## Computed maximum atomic spin moment and gap between filled and empty levels of point defects in crystals that contain caesium

The following 6 point defects in crystals that contain caesium were calculated with PBE+D3(BJ). The program was CP2K 2026.2. The table shows their maximum atomic spin moment and gap between filled and empty levels. Each structure had first been relaxed with a different method, PBEsol.

```
crystal     crystal structure                             defect  max. spin moment of an atom (μB)  gap between filled and empty levels (eV)
Cs2NaAlCl6              Fm-3m   H interstitial, cell of 31 atoms                             0.337                                     0.795
CsICl2                   R-3m         Te-doped, cell of 32 atoms                             0.778                                     0.000
Cs2SnBr6                Fm-3m                           16.7% Se                             0.847                                     0.000
Cs2SiAs2                 Ibam                             25% Sn                             0.663                                     0.000
CsAgO                  I4/mmm                           8.33% Pb                             0.703                                     0.289
CsCl                CsCl type  Cs interstitial, cell of 33 atoms                             0.455                                     0.066
```

On the whole, the maximum atomic spin moment is smaller where the gap between filled and empty levels is larger. This is a tendency, not a law. Not every pair follows this. CsAgO with 8.33% Pb has a gap between filled and empty levels of 0.289 eV, and Cs2SiAs2 with 25% Sn one of 0.000 eV. The maximum atomic spin moment of CsAgO with 8.33% Pb is larger, however, at 0.703 μB compared with 0.663 μB.